Formation energy, volume per atom and band gap for a set of crystals that contain fluorine

For 9 crystals that contain fluorine, the formation energy, volume per atom and band gap were calculated with PBEsol, using VASP 6.6.1, and are given in the following table.

| crystal | structure | formation energy (eV/atom) | volume per atom (Å³) | band gap (eV) |
|---|---|---|---|---|
| LaH2F | P4/mmm | −1.4162 | 24.318 | 1.9 |
| SrClF | P6_3/mmc | −3.2328 | 20.240 | 5.4 |
| Sn2NClF4 | Pmmm | −1.2315 | 20.190 | 0.0 |
| CsCaF3 | cubic perovskite | −3.4960 | 18.196 | 7.1 |
| RbBF4 | Cmcm | −3.0359 | 17.935 | 7.6 |
| LiTlNiF4 | I4mm | −1.9165 | 15.175 | 0.6 |
| SrCaF4 | Fd-3m | −3.9514 | 14.649 | 6.8 |
| K2HfF6 | C2/c | −3.4781 | 14.142 | 6.5 |
| LiCuF2 | P6_3/mmc | −1.8709 | 9.225 | 0.6 |

The highest formation energy in the table belongs to Sn2NClF4, with −1.2315 eV/atom, and the lowest to SrCaF4, with −3.9514 eV/atom. Crystals with a higher formation energy tend to have a smaller band gap. A counterexample is provided by RbBF4 and SrCaF4. The formation energy is −3.0359 eV/atom for RbBF4 and −3.9514 eV/atom for SrCaF4, so that of RbBF4 is higher. The band gap is 7.6 eV for RbBF4 and 6.8 eV for SrCaF4, so that of RbBF4 is larger.